# Minimum direct gaps of crystals that contain gallium: calculated values

Scope: 13 crystals that contain gallium. Quantities: minimum direct gaps. Method: PW91, run in GPAW. Before these calculations, all structures had been relaxed with PBEsol. No calculation is needed for the mean atomic mass, which follows from the formula.

| crystal | mean atomic mass (u) | minimum direct gap (eV) |
|---|---|---|
| Ga5InAs6 (Cm) | 76 | 0.24 |
| InGaZnO4 (R3m) | 45 | 1.29 |
| AlGa4P5 (I-4) | 46 | 2.17 |
| GaInBP3 (P3m1) | 48 | 0.26 |
| ScGa3O6 (R3) | 35 | 3.52 |
| Ga2InN3 (P3m1) | 49 | 0.53 |
| Ga2SiGeO7 (Cm) | 32 | 3.19 |
| GaF3 (R-3c) | 32 | 4.90 |
| MgGaInO4 (R3m) | 39 | 2.31 |
| Al2GaInO6 (R3) | 33 | 3.43 |
| GaCuS2 (I-42d) | 49 | 0.84 |
| GaInO3 (R-3) | 47 | 1.97 |
| Sc2GaInSe6 (R3) | 75 | 0.50 |

Most crystals with a larger minimum direct gap show a lower mean atomic mass. ScGa3O6 departs from the tendency relative to Ga2SiGeO7: a larger minimum direct gap (3.52 eV against 3.19 eV) with a higher mean atomic mass (35 u against 32 u).